In this experiment 9 sulfur-doped crystals were calculated with r2SCAN+D3(BJ) in the unnamed plane-wave code, and their gap between filled and empty levels, substitution energy and change in volume per atom are set out below.

```json
[
  {"crystal": "Si2GeN4", "crystal structure": "Imma", "defect": "S-doped, cell of 28 atoms", "gap between filled and empty levels (eV)": 0.00, "substitution energy (eV)": 4.198, "change in volume (%)": 5.2},
  {"crystal": "NbGaO4", "crystal structure": "C2/m", "defect": "S-doped, cell of 36 atoms", "gap between filled and empty levels (eV)": 2.94, "substitution energy (eV)": 4.125, "change in volume (%)": 3.2},
  {"crystal": "ScAlGa4N6", "crystal structure": "Cm", "defect": "S-doped, cell of 36 atoms", "gap between filled and empty levels (eV)": 0.00, "substitution energy (eV)": 3.174, "change in volume (%)": 3.7},
  {"crystal": "SrBi2O6", "crystal structure": "P-31m", "defect": "S-doped, cell of 27 atoms", "gap between filled and empty levels (eV)": 1.11, "substitution energy (eV)": 1.917, "change in volume (%)": 3.2},
  {"crystal": "Sc2GaIn2N5", "crystal structure": "Cm", "defect": "S-doped, cell of 30 atoms", "gap between filled and empty levels (eV)": 0.00, "substitution energy (eV)": 1.672, "change in volume (%)": 5.2},
  {"crystal": "Bi2Se3", "crystal structure": "R-3m", "defect": "S-doped, cell of 35 atoms", "gap between filled and empty levels (eV)": 0.63, "substitution energy (eV)": -0.109, "change in volume (%)": -0.6},
  {"crystal": "InSe", "crystal structure": "P6_3/mmc", "defect": "S-doped, cell of 32 atoms", "gap between filled and empty levels (eV)": 0.89, "substitution energy (eV)": -0.166, "change in volume (%)": -0.6},
  {"crystal": "AlCuSe2", "crystal structure": "I-42d", "defect": "S-doped, cell of 32 atoms", "gap between filled and empty levels (eV)": 1.64, "substitution energy (eV)": -0.529, "change in volume (%)": -1.0},
  {"crystal": "WMoSe4", "crystal structure": "P-6m2", "defect": "S-doped, cell of 24 atoms", "gap between filled and empty levels (eV)": 1.02, "substitution energy (eV)": -0.551, "change in volume (%)": -0.7}
]
```

Dividing the table by whether the crystals contain selenium gives a mean change in volume per atom of -0.7 % for the 4 that do and 4.1 % for those that do not. Sorting the table by change in volume per atom shows the substitution energy increasing for the most part. A departure from this is found for S-doped Sc2GaIn2N5 and S-doped NbGaO4. Although the change in volume per atom of S-doped Sc2GaIn2N5 is larger (5.2 % versus 3.2 %), its substitution energy is lower (1.672 eV versus 4.125 eV).

Defect energies are for neutral defects, with atoms exchanged with the pure elements.